**Results for crystals of space group P6_3/mmc, volume per atom and formation energy**

All 10 crystals of space group P6_3/mmc in the table were run with PBE in Quantum ESPRESSO, and the columns give volume per atom and formation energy.

```
crystal   volume per atom (Å³)  formation energy (eV/atom)
CuSe                     20.46                       −0.12
AlAuO2                   11.51                       −1.85
YVO3                     12.70                       −2.85
MoC                      10.45                       −0.09
Mg2In2O5                 13.32                       −1.98
Mo2N                     12.11                       −0.30
La2Pb                    33.38                       −0.47
MnCoPb                   16.20                        0.41
AlW4C3                   12.24                        0.14
BaTiTe3                  32.34                       −1.08
```

In this table, volume per atom and formation energy don't appear to be related in any clear way. The 3 crystals that contain oxygen have a mean formation energy of −2.23 eV/atom, the others one of −0.22 eV/atom. For YVO3 the formation energy is −2.85 eV/atom, the lowest in the set, whereas MnCoPb reaches 0.41 eV/atom, the highest. Volumes calculated with PBE typically run slightly large, which pushes the densities slightly low.